**Results for films with (101) faces that contain tellurium: surface energy and band gap**

Here you find 8 films with (101) faces that contain tellurium, each with its surface energy and band gap. These numbers come from PBEsol calculations run in VASP 6.6.1.

| crystal | crystal structure | film | surface energy (J/m²) | band gap (eV) |
|---|---|---|---|---|
| KAlTe2(101) | I4/mcm | 5.3 Å | 0.14 | 2.24 |
| InTe(101) | I4/mcm | 8.1 Å | 0.43 | 0.20 |
| Sm2TeO2(101) | I4/mmm | 3.8 Å | 0.75 | 0.00 |
| TeO2(101) | P4_32_12 | 8.1 Å | 0.38 | 2.29 |
| NaInTe2(101) | I4/mcm | 10.8 Å | 0.42 | 0.89 |
| LaSbTe(101) | P4/nmm | 7.9 Å | 0.70 | 0.24 |
| InTlTe2(101) | I4/mcm | 8.1 Å | 0.41 | 0.82 |
| Bi2TeO2(101) | I4/mmm | 7.6 Å | 0.50 | 0.94 |

The band gap is largest for TeO2(101) (2.29 eV) and smallest for Sm2TeO2(101) (0.00 eV). On the whole, a higher surface energy tends to come with a smaller band gap. Bi2TeO2(101) and InTlTe2(101) go against this tendency. With a surface energy of 0.50 J/m², Bi2TeO2(101) is above InTlTe2(101) (0.41 J/m²), while the band gap of Bi2TeO2(101), 0.94 eV, is larger than that of InTlTe2(101), 0.82 eV.